**Computed density, Fermi velocity, maximum zone-centre phonon frequency without LO shift and formation energy for crystals of space group P3m1**

The table below lists the density, Fermi velocity, maximum zone-centre phonon frequency without LO shift and formation energy of 10 crystals of space group P3m1, all calculated with LDA in CP2K.

<table>
<tr><th>crystal</th><th>density (g/cm³)</th><th>mean Fermi velocity (×10⁵ m/s)</th><th>max. phonon at Γ, no LO shift (cm⁻¹)</th><th>formation energy (eV/atom)</th></tr>
<tr><td>CuSbTe2</td><td>6.02</td><td>4.2</td><td>211.2</td><td>0.1439</td></tr>
<tr><td>CdSiAs2</td><td>5.05</td><td>3.9</td><td>395.8</td><td>0.0902</td></tr>
<tr><td>TiSeS</td><td>4.68</td><td>3.9</td><td>362.0</td><td>-1.3702</td></tr>
<tr><td>ZrSiGe2</td><td>4.55</td><td>2.1</td><td>348.4</td><td>0.3509</td></tr>
<tr><td>ScBAs2</td><td>4.93</td><td>2.6</td><td>635.8</td><td>-0.0887</td></tr>
<tr><td>CuSbS2</td><td>4.92</td><td>4.0</td><td>344.4</td><td>-0.1337</td></tr>
<tr><td>ScBP2</td><td>3.19</td><td>2.6</td><td>735.2</td><td>-0.2793</td></tr>
<tr><td>GeSn2C</td><td>6.44</td><td>4.1</td><td>536.5</td><td>0.7268</td></tr>
<tr><td>CdSiBi2</td><td>7.12</td><td>4.3</td><td>309.1</td><td>0.3564</td></tr>
<tr><td>CuSbSe2</td><td>5.78</td><td>4.1</td><td>239.5</td><td>0.0218</td></tr>
</table>

The highest Fermi velocity in the table was found for CdSiBi2, at 4.3 ×10⁵ m/s. The lowest Fermi velocity was that of ZrSiGe2, at 2.1 ×10⁵ m/s. Crystals with a higher density mostly had a higher Fermi velocity as well. Against this tendency, the Fermi velocity of ScBAs2 (2.6 ×10⁵ m/s) was lower than that of TiSeS (3.9 ×10⁵ m/s), even though ScBAs2 had the higher density (4.93 g/cm³ against 4.68 g/cm³). Averaged over the 3 crystals that contain antimony, the Fermi velocity was 4.1 ×10⁵ m/s, against 3.4 ×10⁵ m/s for the rest.